# Table of effective electron mass and volume per atom for crystals that contain tellurium

Data: effective electron mass and volume per atom of 9 crystals that contain tellurium, each value calculated in the unnamed code with rVV10.

| crystal | structure | electron mass (mₑ) | volume per atom (Å³) |
|---|---|---|---|
| Mo4TeS7 | Cm | 0.681 | 19.577 |
| Al2Bi2Te3S3 | Pm | 0.222 | 27.696 |
| AlGeTe3 | P-31m | 0.084 | 30.806 |
| TeH4CN2 | P2_12_12 | 1.206 | 13.982 |
| BiTeCl | P6_3mc | 0.196 | 33.602 |
| Mo4Te7Se | Pm | 0.639 | 25.957 |
| SiBiTe3 | R-3 | 0.101 | 34.321 |
| Te3H8C16 | P2_12_12_1 | 3.735 | 13.327 |
| GeBiSbTe4 | R-3m | 0.127 | 33.230 |

Highest value of volume per atom: SiBiTe3, 34.321 Å³. Lowest value: Te3H8C16, 13.327 Å³. In most cases, a crystal whose volume per atom is larger has a smaller effective electron mass. BiTeCl and AlGeTe3 run against this tendency. BiTeCl has the larger volume per atom, 33.602 Å³ against 30.806 Å³, but its effective electron mass, 0.196 mₑ, is larger than the 0.084 mₑ of AlGeTe3. Averaged over the 4 crystals that contain bismuth, the volume per atom is 32.212 Å³. Averaged over the others, it is 20.730 Å³. Calculations of this kind do not show whether all of these crystals can be made. Some of them exist only on paper.